**Surface energy and mean nearest-neighbour distance in a set of films that contain indium**

For 6 films that contain indium, the table lists the surface energy and mean nearest-neighbour distance as computed with MACE-MPA-0. I ran all calculations in MACE 0.3.16.

| crystal | crystal structure | film | surface energy (J/m²) | mean nearest-neighbour distance (Å) |
|---|---|---|---|---|
| In2O3(0001) | R-3c | 12.1 Å | 1.1 | 2.1116 |
| Sc2AlInN4(010) | Cm | 7.8 Å | 2.0 | 2.0529 |
| Al5In(010) | C2/m | 18.2 Å | 0.9 | 2.8439 |
| In2S3(11-20) | R-3c | 9.9 Å | 0.4 | 2.5443 |
| Sc4GaIn(11-20) | P-6m2 | 9.9 Å | 1.1 | 2.9272 |
| InBi(001) | P4/nmm | 5.0 Å | 0.1 | 3.0783 |

I find the largest mean nearest-neighbour distance for InBi(001) and the smallest for Sc2AlInN4(010), at 3.0783 Å and 2.0529 Å respectively. In general, the surface energy is lower where the mean nearest-neighbour distance is larger, although the trend is not strict. An exception is found for Sc4GaIn(11-20) and In2S3(11-20): the mean nearest-neighbour distance of Sc4GaIn(11-20) is larger (2.9272 Å against 2.5443 Å), yet its surface energy is higher (1.1 J/m² against 0.4 J/m²).